**Calculated density of states near the Fermi level and work function of films that contain titanium**

In a series of VASP 6.6.1 calculations with PBE, the density of states near the Fermi level and work function were determined for 14 films that contain titanium, and the table summarizes the outcome. As a preliminary step, the crystal structures had been relaxed with PBEsol, and these structures were then used unchanged.

| crystal | crystal structure | film | DOS within 0.2 eV of the Fermi level (states/eV per atom) | work function (eV) |
|---|---|---|---|---|
| ZrTiC2(010) | Pmmn | 6.8 Å | 0.187 | 4.05 |
| TiRuGe(001) | – | 12 Å, Ti at the surface | 0.468 | 3.84 |
| TiWO4(100) | Cmmm | 13.3 Å | 0.497 | 4.78 |
| ZrTiSi2Ge2(100) | C2 | 4.4 Å | 0.597 | 4.08 |
| Ti2O3(0001) | R-3c | 4.6 Å | 0.634 | 3.28 |
| TiAl2Ag(110) | P4/mmm | 10.2 Å | 0.653 | 4.28 |
| TiSi(010) | Cmmm | 6.2 Å | 0.732 | 3.58 |
| TiPdSi2(010) | P2_1/m | 3.5 Å | 0.768 | 4.56 |
| TiS(11-20) | WC type | 11.3 Å | 0.809 | 3.52 |
| TiMoSi2(010) | P-6m2 | 8.8 Å | 0.832 | 3.67 |
| TiSe(001) | Pnma | 6.2 Å | 0.992 | 3.93 |
| Ti2Nb5Mn3(010) | – | 11 Å, Ti at the surface | 1.085 | 4.64 |
| TiAlRu2(110) | Heusler | 4.3 Å | 1.113 | 4.60 |
| Ti3Sn(001) | Cmcm | 4.7 Å | 1.935 | 4.23 |

Of all the crystals listed, TiWO4(100) shows the largest work function (4.78 eV) and Ti2O3(0001) the smallest (3.28 eV). Sorting the crystals by work function does not bring their density of states near the Fermi level into any recognizable order.